## Effective electron mass and band gap of crystals of space group R32 that contain oxygen

VASP calculations with LAK supplied the effective electron mass and band gap of the 6 crystals of space group R32 that contain oxygen tabulated below. Structural relaxation preceded these calculations and was done with PBEsol.

```
crystal     electron mass (mₑ)  band gap (eV)
LaYAl2O6                   1.2          5.383
SrSc2TiO6                  1.2          2.526
SrLa2TiO6                  1.1          2.466
SrTiIn2O6                  1.3          2.068
LaCo3B4O12                 2.2          2.038
SrTiBi2O6                  1.0          0.899
```

- Between SrTiBi2O6, at 0.899 eV, and LaYAl2O6, at 5.383 eV, lie all other band gaps of the table.
- Sorting the table by effective electron mass does not bring the band gaps into any clear order.
- A mean band gap of 3.296 eV holds for the 3 crystals that contain lanthanum. For the remaining crystals it is 1.831 eV.